The table lists band gaps for 10 crystals of space group P6_3/mmc that contain oxygen, calculated with r2SCAN+rVV10 in VASP 6.6.1. The crystal structures had been relaxed with PBEsol before these calculations. Mean atomic masses follow from the formulas, not from the calculations.

<table>
<tr><th>crystal</th><th>mean atomic mass (u)</th><th>band gap (eV)</th></tr>
<tr><td>ScInO3</td><td>42</td><td>2.9</td></tr>
<tr><td>AlInO3</td><td>38</td><td>3.0</td></tr>
<tr><td>InCuO2</td><td>53</td><td>0.7</td></tr>
<tr><td>GaCuO2</td><td>41</td><td>1.3</td></tr>
<tr><td>Mg4Ga2O7</td><td>27</td><td>3.1</td></tr>
<tr><td>LaScO3</td><td>46</td><td>3.7</td></tr>
<tr><td>ScGaO3</td><td>33</td><td>2.7</td></tr>
<tr><td>NiAgO2</td><td>50</td><td>0.0</td></tr>
<tr><td>CoAgO2</td><td>50</td><td>1.1</td></tr>
<tr><td>GaInO3</td><td>47</td><td>2.1</td></tr>
</table>

- In most cases a crystal with a higher mean atomic mass has a smaller band gap.
- Compared with ScGaO3, LaScO3 has the higher mean atomic mass (46 u against 33 u), yet its band gap of 3.7 eV is larger than the 2.7 eV of ScGaO3.
- The band gap ranges from 0.0 eV for NiAgO2 to 3.7 eV for LaScO3.
- Mean band gap: 3.1 eV for the 3 crystals that contain scandium, 1.6 eV for the rest.